LDA calculations with GPAW 26.7.0 were performed for 11 crystals that contain calcium, and the resulting band gap and minimum optical phonon frequency are given in the table. The values of the mean atomic mass are derived from the composition alone and are not results of the calculations.

| crystal | mean atomic mass (u) | band gap (eV) | min. optical phonon at Γ (cm⁻¹) |
|---|---|---|---|
| CaZrAl2Pb2 (I4mm) | 99.94 | 0.000 | 51.9 |
| CaGe2 (CdI2 type) | 61.78 | 0.000 | 163.0 |
| CaHg2Sb2 (P-3m1) | 136.96 | 0.000 | 28.1 |
| CaCd2As2 (P-3m1) | 82.95 | 0.286 | 63.5 |
| CaZn2As2 (P-3m1) | 64.14 | 0.448 | 64.8 |
| CaBe2As2 (P-3m1) | 41.59 | 0.533 | 86.7 |
| CaMg2Sb2 (P-3m1) | 66.44 | 0.646 | 79.8 |
| BaCa2Sb2 (P-3m1) | 92.20 | 1.054 | 73.5 |
| CaMg2As2 (P-3m1) | 47.71 | 1.089 | 113.2 |
| CaMg2P2 (P-3m1) | 30.13 | 1.193 | 167.6 |
| NaCaP (P-62m) | 31.35 | 1.258 | 136.0 |

Crystals with a higher minimum optical phonon frequency tend to show a lower mean atomic mass. One counterexample is found in CaGe2, whose minimum optical phonon frequency is higher than that of CaBe2As2 (163.0 cm⁻¹ against 86.7 cm⁻¹) while its mean atomic mass is higher (61.78 u against 41.59 u).

The highest minimum optical phonon frequency is found for CaMg2P2 (167.6 cm⁻¹), the lowest for CaHg2Sb2 (28.1 cm⁻¹). The mean minimum optical phonon frequency is 60.5 cm⁻¹ for the 3 members that contain antimony and 105.8 cm⁻¹ for the remainder of the set. In the series CaMg2P2 167.6 cm⁻¹, CaMg2As2 113.2 cm⁻¹, CaMg2Sb2 79.8 cm⁻¹, where a single element is replaced by the next member down its group, the minimum optical phonon frequency decreases at every step. With LDA, band gaps are generally underestimated relative to measurement.